## Table of effective electron mass and band gap for crystals that contain oxygen

For 9 crystals that contain oxygen, we calculated the effective electron mass and band gap with RPBE in ABINIT, and the results are listed in the table. The structures used here had already been relaxed with another method, PBEsol.

```
crystal     structure  electron mass (mₑ)  band gap (eV)
ZnO         rock salt               0.202          1.212
ZnAlInO4          R3m               0.277          2.134
ScZnInO4          R3m               0.287          2.126
Ba2SrZr3O9       Cmmm               0.506          3.354
BaSr2O3         P-3m1               0.539          2.859
Si3SnO8            C2               0.809          3.700
Zr2HfO6          Immm               0.858          3.522
LiTaO3            R3c               1.005          3.911
YScSi2O7           C2               2.181          4.908
```

Of all the crystals listed, YScSi2O7 has the largest band gap (4.908 eV) and ZnO the smallest (1.212 eV). As a rule, the crystals with a larger band gap also have a larger effective electron mass, though the rule is not strict. A counterexample is ZnAlInO4, which has a larger band gap than ScZnInO4 (2.134 eV against 2.126 eV) and still an effective electron mass that is smaller (0.277 mₑ against 0.287 mₑ).